We calculated the change in volume per atom and density of states near the Fermi level of 11 point defects in crystals that contain titanium with r2SCAN. The runs were done in VASP. The table below collects the results.

| crystal | crystal structure | defect | change in volume (%) | DOS within 0.4 eV of the Fermi level (states/eV per atom) |
|---|---|---|---|---|
| Ti5Si3 | P6_3/mcm | W-doped, cell of 32 atoms | -0.347 | 0.65 |
| Ti8Al4CN3 | P-3m1 | 8.33% Ga | -0.120 | 0.42 |
| TiTa2CN2 | Pm | 25% B | 0.895 | 0.38 |
| HfTi2N3 | I4/mmm | Mo-doped, cell of 30 atoms | -1.149 | 0.38 |
| ZrTiN2 | P3m1 | 16.7% C | 1.230 | 0.34 |
| TiCo2Sn | Heusler | Zn-doped, cell of 32 atoms | -1.591 | 0.33 |
| TiNbMo2N4 | P2/m | 25% W | 0.051 | 0.33 |
| Zr3HfTiN5 | R3m | Pb-doped, cell of 40 atoms | 2.569 | 0.31 |
| HfTiSi3Ge | C2 | 16.7% Sb | 1.426 | 0.30 |
| TiTa3Si8 | C222 | 6.25% As | 1.341 | 0.27 |
| ZrTiCN | R3m | 25% B | 2.298 | 0.27 |

A higher density of states near the Fermi level usually goes with a smaller change in volume per atom in this set. Ti8Al4CN3 with 8.33% Ga and Zn-doped TiCo2Sn form an exception. Ti8Al4CN3 with 8.33% Ga leads in density of states near the Fermi level, with 0.42 states/eV per atom against 0.33 states/eV per atom. Its change in volume per atom is larger nonetheless, with -0.120 % against -1.591 %. At 2.569 %, Pb-doped Zr3HfTiN5 shows the largest change in volume per atom of the set. Zn-doped TiCo2Sn shows the smallest, with -1.591 %.